# Calculated outward shift of the neighbours and maximum shift of a host atom of silicon vacancies in crystals that contain germanium

Here 11 silicon vacancies in crystals that contain germanium are compared by their outward shift of the neighbours and maximum shift of a host atom, each value calculated with PBEsol as implemented in GPAW 26.7.0.

```
crystal  crystal structure                                                defect  mean outward shift of neighbours (Å)  max. shift of a host atom (Å)
Si3Ge                   Cm            Si vacancy (site 2 of 9), cell of 23 atoms                                  −0.2                           0.54
SiGe                    Cm  Si vacancy (next to 1 Ge and 3 Si), cell of 35 atoms                                  −0.5                           1.98
Si2GeO6                 C2                          Si vacancy, cell of 35 atoms                                  −0.1                           0.50
Si4Ge3C                R3m            Si vacancy (site 2 of 4), cell of 31 atoms                                   0.2                           0.57
SiGeSn                P3m1  Si vacancy (next to 3 Ge and 1 Sn), cell of 23 atoms                                  −0.3                           0.98
Si9Ge                  R3m            Si vacancy (site 7 of 9), cell of 39 atoms                                  −0.6                           1.92
Si7Ge                   Cm            Si vacancy (site 5 of 7), cell of 31 atoms                                   0.4                           0.68
Si3Ge5                P3m1            Si vacancy (site 1 of 3), cell of 31 atoms                                  −0.3                           0.58
MoSiGe                Pnma                          Si vacancy, cell of 23 atoms                                   0.0                           0.10
Si3Ge2                  Cm            Si vacancy (site 3 of 6), cell of 29 atoms                                  −0.4                           0.70
Si2Ge                   Cm            Si vacancy (site 8 of 8), cell of 35 atoms                                  −0.2                           0.34
```

The outward shift of the neighbours ranges from −0.6 Å for the Si vacancy in Si9Ge up to 0.4 Å for the Si vacancy in Si7Ge. If the rows are compared pairwise, the one with the larger maximum shift of a host atom usually has the smaller outward shift of the neighbours.

The Si vacancy in Si7Ge runs against this trend. Its maximum shift of a host atom is larger than that of the Si vacancy in Si2Ge (0.68 Å against 0.34 Å), yet its outward shift of the neighbours is larger (0.4 Å against −0.2 Å). Both the Si vacancy in Si4Ge3C and the Si vacancy in Si3Ge5 have close values of maximum shift of a host atom (0.57 Å and 0.58 Å), yet the Si vacancy in Si4Ge3C has an outward shift of the neighbours of 0.2 Å and the Si vacancy in Si3Ge5 one of −0.3 Å.